### Results for the mean nearest-neighbour distance and formation energy of crystals of space group P6_3/mmc

The table lists the mean nearest-neighbour distance and formation energy of 20 crystals of space group P6_3/mmc, calculated with PBEsol in ABINIT.

```
crystal    mean nearest-neighbour distance (Å)  formation energy (eV/atom)
CsBr                                      3.55                      -1.861
SrIn2                                     3.09                      -0.512
Sc2Al                                     2.88                      -0.357
Li2CuSb                                   2.63                      -0.414
Li2CuAs                                   2.49                      -0.516
Li3P                                      2.46                      -0.708
Nb2GaC                                    2.33                      -0.620
Nb2PC                                     2.30                      -0.899
Li2GeC                                    2.27                       0.742
Mo2GeC                                    2.26                      -0.165
Zr3C2                                     2.26                      -0.775
CoSi                                      2.22                       0.058
Ta3C2                                     2.16                      -0.385
Nb3C2                                     2.16                      -0.418
K3Mo2IO7                                  2.14                      -2.025
K3Mo2BrO7                                 2.12                      -2.060
K3Mo2ClO7                                 2.12                      -2.075
Cr2AlC                                    2.12                      -0.227
ScGaO3                                    2.03                      -2.532
WB2                                       1.93                      -0.375
```

We found no systematic connection between the formation energy and the mean nearest-neighbour distance here.